Table of distance to the site's neighbours and change in volume per atom for 9 point defects in crystals that contain oxygen. The calculations were done in the chgnet package with CHGNet 0.3.0.

```
crystal    crystal structure                                                             defect  mean distance to neighbours (Å)  change in volume (%)
K2NiO2                I4/mmm  Ca-doped, −1% biaxial strain in the (001) plane, cell of 25 atoms                             2.40                  -2.0
Ti2CoNiO6                 R3                                         Al-doped, cell of 40 atoms                             1.96                  -1.1
GeO2                  P3_121                                                            5.56% N                             1.84                  -0.4
LaYAl2O6                 R32                                         Si-doped, cell of 40 atoms                             1.83                  -0.1
GaIn3O6                   R3                                         Ge-doped, cell of 40 atoms                             1.96                   0.0
Ta2O5                   Cmmm                                                               5% N                             1.89                   0.5
BaCuO2                  Cmcm                                                              25% N                             1.86                   1.9
TiSiO4                    C2                     25% N, +0.5% biaxial strain in the (110) plane                             1.79                   3.3
LaYO3                  P-3m1                                         Ba-doped, cell of 30 atoms                             2.75                   4.4
```

In this table, change in volume per atom and distance to the site's neighbours don't show any clear relation.